**A worked example: outward shift of the neighbours and density of states near the Fermi level in point defects in crystals that contain cadmium**

We calculated the outward shift of the neighbours and density of states near the Fermi level of 9 point defects in crystals that contain cadmium with PBE, running the calculations in the unnamed plane-wave code. The table gathers the results.

```
crystal     crystal structure                                                             defect  mean outward shift of neighbours (Å)  DOS within 0.4 eV of the Fermi level (states/eV per atom)
MgCd4O5                  Immm                          O vacancy (site 1 of 3), cell of 29 atoms                                -0.054                                                       0.03
Be4CdCu                 F-43m                                Cu-on-Be antisite, cell of 24 atoms                                 0.032                                                       0.14
Cd2SnSe3                P-3m1                                       Cd vacancy, cell of 23 atoms                                 0.125                                                       0.21
CdSnTeSe                  R3m                                Sn-on-Se antisite, cell of 28 atoms                                 0.048                                                       0.23
CaZn4CdGe2               R-3m                                Zn-on-Ge antisite, cell of 32 atoms                                 0.120                                                       0.34
Zn2Cd4PdPt               Pmm2  Pd-on-Zn antisite (next to 8 Cd, 2 Pt and 2 Zn), cell of 32 atoms                                -0.015                                                       0.34
Cd2PdPt                  C2/m                                Cd-on-Pd antisite, cell of 36 atoms                                 0.021                                                       0.42
Cd3Ni3Au2                Pmmm         Cd vacancy (next to 4 Au, 4 Cd and 4 Ni), cell of 31 atoms                                -0.065                                                       0.67
CdCu3O4                  P3m1                          O vacancy (site 3 of 4), cell of 31 atoms                                 0.377                                                       0.82
```

The density of states near the Fermi level and the outward shift of the neighbours do not follow each other in any clear way across these crystals.